Ionisation energy, electron affinity and band gap for a set of single layers

The ionisation energy, electron affinity and band gap given below were computed for 15 single layers at the PBE level, with VASP used for all runs. The crystal structures had been relaxed beforehand with PBEsol, a different method from the one used here.

| crystal | ionisation energy (eV) | electron affinity (eV) | band gap (eV) |
|---|---|---|---|
| TiSeS | 6.2 | 5.696 | 0.5 |
| ZrTiSnSe6 | 5.5 | 5.319 | 0.2 |
| Hf4SeS7 | 6.1 | 5.138 | 1.0 |
| CdGeBr2Cl4 | 7.3 | 5.051 | 2.3 |
| HfSe2 | 5.4 | 4.942 | 0.5 |
| CrCl3 | 6.5 | 4.650 | 1.9 |
| Ga5In3Se8 | 5.9 | 4.072 | 1.8 |
| ZnWO4 | 7.6 | 4.009 | 3.6 |
| IrBr3 | 5.7 | 3.817 | 1.8 |
| NbSeSI2 | 5.1 | 3.764 | 1.4 |
| PbI2 | 6.3 | 3.755 | 2.5 |
| MoSe2 | 5.3 | 3.708 | 1.6 |
| GaS | 6.3 | 3.703 | 2.6 |
| W3Se2S4 | 5.4 | 3.553 | 1.9 |
| AlBr3 | 7.0 | 2.901 | 4.1 |

The lowest ionisation energy is obtained for NbSeSI2 (5.1 eV) and the highest ionisation energy for ZnWO4 (7.6 eV). Where a crystal has a higher ionisation energy than another, its band gap is in most cases larger as well. Exceptions exist, such as TiSeS compared with W3Se2S4. The ionisation energy of TiSeS (6.2 eV) is higher than that of W3Se2S4 (5.4 eV), but its band gap (0.5 eV) is smaller than 1.9 eV. Although the ionisation energy is nearly equal for ZrTiSnSe6 (5.5 eV) and W3Se2S4 (5.4 eV), their band gap differs clearly: 0.2 eV against 1.9 eV.